Computed values of outward shift of the neighbours and maximum atomic spin moment for point defects in crystals that contain silicon

I used the unnamed code with LDA to calculate the outward shift of the neighbours and maximum atomic spin moment of 6 point defects in crystals that contain silicon. The table collects the results.

\begin{tabular}{lrrrr}
\hline
crystal & crystal structure & defect & mean outward shift of neighbours (Å) & max. spin moment of an atom (μB) \\
\hline
CeIr2Si2 & P4/nmm & Si vacancy (4-fold site), cell of 29 atoms & -0.2 & 0.000 \\
SiO2 & P3\_221 & Si vacancy, cell of 26 atoms & -0.2 & 0.748 \\
Si5GeN8 & I-4 & N vacancy (next to 1 Ge and 2 Si), cell of 27 atoms & -0.1 & 0.065 \\
Hf2SiSnO8 & I-4m2 & Hf vacancy (4-fold site), cell of 23 atoms & 0.0 & 0.457 \\
Si3SnC4 & P-43m & Sn vacancy, cell of 63 atoms & 0.0 & 0.240 \\
Li2SiO3 & Cmc2\_1 & Li vacancy, cell of 47 atoms & 0.1 & 0.138 \\
\hline
\end{tabular}

In these data the outward shift of the neighbours shows no clear dependence on the maximum atomic spin moment.